# Computed mean nearest-neighbour distance and effective hole mass of crystals that contain lanthanum

This table gives the mean nearest-neighbour distance and effective hole mass of 11 crystals that contain lanthanum. The values come from LDA calculations run in VASP.

```
crystal     structure  mean nearest-neighbour distance (Å)  hole mass (mₑ)
LaScAlBiO6         R3                                 2.01           3.387
KLaO2            R-3m                                 2.52           1.501
CaLa2HfO6      P2_1/c                                 2.14           2.694
LiLa4AgO8        Cmmm                                 2.10           1.310
LaTaO4         P2_1/c                                 2.02           1.781
LaYH6O6           P-6                                 1.19           0.953
LaMgAlO4         I4mm                                 1.88           2.214
La2Si3O9       P6_3/m                                 1.72           2.634
LaScO3           C2/m                                 2.09           2.148
La2I3Br3         Amm2                                 3.07           0.671
La2ScAlO6        C2/m                                 2.00           1.389
```

Knowing the mean nearest-neighbour distance of a crystal here gives no clear hint about its effective hole mass. The mean nearest-neighbour distance is almost equal for LaScAlBiO6 (2.01 Å) and LaTaO4 (2.02 Å). The effective hole mass is 3.387 mₑ for LaScAlBiO6 and 1.781 mₑ for LaTaO4.